Calculated band gap and ionisation energy for films that contain arsenic

Calculated values of the band gap and ionisation energy for 8 films that contain arsenic are collected in the table. The calculations used HSE03 in VASP 6.6.1. Structures were not relaxed with the method used here but earlier, with PBE.

| crystal | crystal structure | film | band gap (eV) | ionisation energy (eV) |
|---|---|---|---|---|
| NaMgAs(001) | P4/nmm | 7.2 Å | 1.48 | 3.24 |
| RbAsF6(11-20) | R-3 | 3.9 Å | 7.45 | 10.79 |
| AlIn2Sb2As(11-20) | P3m1 | 9.0 Å | 1.28 | 5.14 |
| Ga3Sb2As(100) | Imm2 | 8.6 Å | 1.19 | 4.96 |
| GaInAs2(11-20) | P3m1 | 6.3 Å | 1.32 | 5.53 |
| AlAs(10-10) | wurtzite | 14.0 Å | 2.01 | 5.66 |
| In3AsP2(100) | I-4m2 | 4.3 Å | 2.18 | 5.53 |
| GaIn2SbAs2(010) | Imm2 | 19.6 Å | 0.66 | 4.81 |

On the whole, the ionisation energy is higher where the band gap is larger. NaMgAs(001) goes against this tendency. Its band gap is larger than that of AlIn2Sb2As(11-20) (1.48 eV against 1.28 eV), yet its ionisation energy, 3.24 eV, is lower than the 5.14 eV of AlIn2Sb2As(11-20). Looking at the ionisation energy column, the highest value belongs to RbAsF6(11-20) (10.79 eV) and the lowest to NaMgAs(001) (3.24 eV).